Here we have 6 crystals of space group P6_3/mcm that contain bismuth, and for each of them the net spin moment per atom and lattice parameter a as calculated with PBE+U. The calculations were run in VASP 6.6.1.

| crystal | net moment per atom (μB) | a (Å) |
|---|---|---|
| Eu3ZrBi3Sb2 | 0.78 | 9.850 |
| Gd3ZrBi5 | 0.79 | 9.618 |
| Gd3MnPb3Bi2 | 2.03 | 9.511 |
| Gd3Hf2AuBi3 | 2.47 | 9.325 |
| Eu3Y2Bi3 | 2.92 | 9.509 |
| Gd5NiBi3 | 4.25 | 9.402 |

No crystal in the table exceeds Eu3ZrBi3Sb2 in lattice parameter a, which reaches 9.850 Å there, and none falls below Gd3Hf2AuBi3, at 9.325 Å. There is an inverse tendency here: a larger net spin moment per atom usually comes with a smaller lattice parameter a. Eu3Y2Bi3 does not fit this tendency: its net spin moment per atom is larger than that of Gd3Hf2AuBi3 (2.92 μB against 2.47 μB), yet its lattice parameter a is larger (9.509 Å against 9.325 Å).